# A table of longitudinal speed of sound, maximum zone-centre phonon frequency without LO shift, Debye temperature and elastic constant C11 for crystals that contain sulfur

This table summarizes longitudinal speed of sound, maximum zone-centre phonon frequency without LO shift, Debye temperature and elastic constant C11 of 10 crystals that contain sulfur, as computed at the PET-MAD-S 1.6+D3(BJ) level with UPET 0.3.1.

```
crystal,longitudinal speed of sound (km/s),"max. phonon at Γ, no LO shift (cm⁻¹)",elastic Debye temperature (K),C11 (GPa)
Y4As2S3 (P-6m2),5.19,387.8,322,125.1
Ga2CdS4 (spinel),5.16,413.4,301,98.0
Zn2TeS (P3m1),4.37,298.8,271,98.8
YAgS2 (P3m1),4.34,326.5,225,111.3
Zn2CdHgS4 (R3m),4.17,339.2,231,94.7
MgHgS2 (P-4m2),4.00,359.0,208,87.8
ZnHgS2 (P-4m2),3.90,305.9,213,101.0
Cd2SeS (P-4m2),3.80,255.7,186,82.0
Cd2TeS (P3m1),3.55,259.3,177,69.7
InAsS4 (I-4),3.40,415.2,212,36.9
```

With 322 K, the Debye temperature of Y4As2S3 is the highest in the set. At the other end, Cd2TeS has 177 K. In general, longitudinal speed of sound and Debye temperature rise together in this set. This does not hold for Cd2SeS and InAsS4: Cd2SeS has the higher longitudinal speed of sound (3.80 km/s against 3.40 km/s), but its Debye temperature is lower (186 K against 212 K).